### Table of computed elastic constant C13, elastic constant C44, shear modulus and bulk modulus for crystals that contain carbon

The table below lists the elastic constant C13, elastic constant C44, shear modulus and bulk modulus of 7 crystals that contain carbon. All values were calculated with SevenNet-l3i5 in SevenNet 0.13.0.

```json
[
  {"crystal": "Au2C3I", "structure": "R-3m", "C13 (GPa)": 101, "C44 (GPa)": 35.7, "shear modulus (GPa)": 34.6, "bulk modulus (GPa)": 119},
  {"crystal": "TiSiC2", "structure": "P6_3mc", "C13 (GPa)": 128, "C44 (GPa)": 41.3, "shear modulus (GPa)": 56.2, "bulk modulus (GPa)": 165},
  {"crystal": "NbSi7C8", "structure": "P3m1", "C13 (GPa)": 99, "C44 (GPa)": 72.1, "shear modulus (GPa)": 101.8, "bulk modulus (GPa)": 202},
  {"crystal": "NbGaC2", "structure": "P6_3mc", "C13 (GPa)": 169, "C44 (GPa)": 62.1, "shear modulus (GPa)": 56.1, "bulk modulus (GPa)": 211},
  {"crystal": "HfTi2CN2", "structure": "P-3m1", "C13 (GPa)": 139, "C44 (GPa)": 155.4, "shear modulus (GPa)": 142.6, "bulk modulus (GPa)": 231},
  {"crystal": "Mo3SiC2", "structure": "P6_3/mmc", "C13 (GPa)": 221, "C44 (GPa)": 77.1, "shear modulus (GPa)": 53.2, "bulk modulus (GPa)": 232},
  {"crystal": "Hf2Ta2NbC5", "structure": "R-3m", "C13 (GPa)": 190, "C44 (GPa)": 191.5, "shear modulus (GPa)": 165.6, "bulk modulus (GPa)": 280}
]
```

In general, the elastic constant C44 tends to be higher where the bulk modulus is higher. A counterexample is provided by NbGaC2 and NbSi7C8. With a bulk modulus of 211 GPa, NbGaC2 exceeds the 202 GPa of NbSi7C8 in this respect, yet its elastic constant C44 is lower: 62.1 GPa, as opposed to 72.1 GPa for NbSi7C8. Of all the entries, Hf2Ta2NbC5 shows the highest elastic constant C44 (191.5 GPa), while Au2C3I shows the lowest elastic constant C44 (35.7 GPa).